# Values of band gap and ionisation energy across films with (001) faces

We ran PBE0@PBE calculations in GPAW on 9 films with (001) faces and collected their band gap and ionisation energy in the table below. We did not relax the structures again here. They come from an earlier relaxation with PBE.

<table>
<tr><th>crystal</th><th>crystal structure</th><th>film</th><th>band gap (eV)</th><th>ionisation energy (eV)</th></tr>
<tr><td>SiGe6(001)</td><td>C2/m</td><td>9.2 Å, H-capped</td><td>2.0</td><td>5.058</td></tr>
<tr><td>RuTe2(001)</td><td>Pa-3</td><td>12.9 Å</td><td>1.6</td><td>5.792</td></tr>
<tr><td>Ta3N5(001)</td><td>Cmcm</td><td>20.7 Å</td><td>3.1</td><td>5.833</td></tr>
<tr><td>TlCl(001)</td><td>rock salt</td><td>6.5 Å</td><td>5.0</td><td>6.721</td></tr>
<tr><td>AgCl(001)</td><td>rock salt</td><td>14.0 Å</td><td>3.3</td><td>7.102</td></tr>
<tr><td>KF(001)</td><td>rock salt</td><td>5.4 Å</td><td>7.7</td><td>8.130</td></tr>
<tr><td>TaAlO4(001)</td><td>C2/m</td><td>6.2 Å</td><td>7.0</td><td>8.505</td></tr>
<tr><td>GeO2(001)</td><td>–</td><td>11 Å, O at the surface</td><td>4.6</td><td>9.941</td></tr>
<tr><td>MgF2(001)</td><td>Pa-3</td><td>10.0 Å</td><td>8.4</td><td>10.491</td></tr>
</table>

Crystals with a larger band gap tend to have a higher ionisation energy as well, though this is a tendency and not a strict rule. For KF(001) and GeO2(001) the rule breaks down. The band gap is 7.7 eV for KF(001) and 4.6 eV for GeO2(001), while the ionisation energy is 8.130 eV for KF(001) and 9.941 eV for GeO2(001), so the ionisation energy of KF(001) is lower. The ionisation energy ranges from 5.058 eV for SiGe6(001) up to 10.491 eV for MgF2(001).